# Crystals of two elements: calculated minimum direct gaps

Calculations with MN15-L in VASP 6.6.1 supply the minimum direct gaps of 10 crystals of two elements, and the table collects the results. Before these calculations, the crystal structures had been relaxed with a different method, namely r2SCAN. Unlike the other columns, the mean atomic mass is not computed from the calculations. It is fixed by the formula alone.

```
crystal     structure  mean atomic mass (u)  minimum direct gap (eV)
Li3N        ReO3 type                     9                      1.8
BaO         rock salt                    77                      2.0
Si7Ge            Amm2                    34                      1.0
Be2C     antifluorite                    10                      5.2
GaP       zinc blende                    50                      3.2
Si7Sn            Amm2                    39                      0.6
Au3N        ReO3 type                   151                      1.4
CaF2         fluorite                    26                      7.0
Ca2C     antifluorite                    31                      0.3
GeSe2           I-42d                    77                      2.6
```

Comparing the mean atomic mass with the minimum direct gap across the table, we find no consistent pattern connecting them. CaF2 stands out with a minimum direct gap of 7.0 eV, the largest in the table, while the minimum direct gap of Ca2C, at 0.3 eV, is the smallest.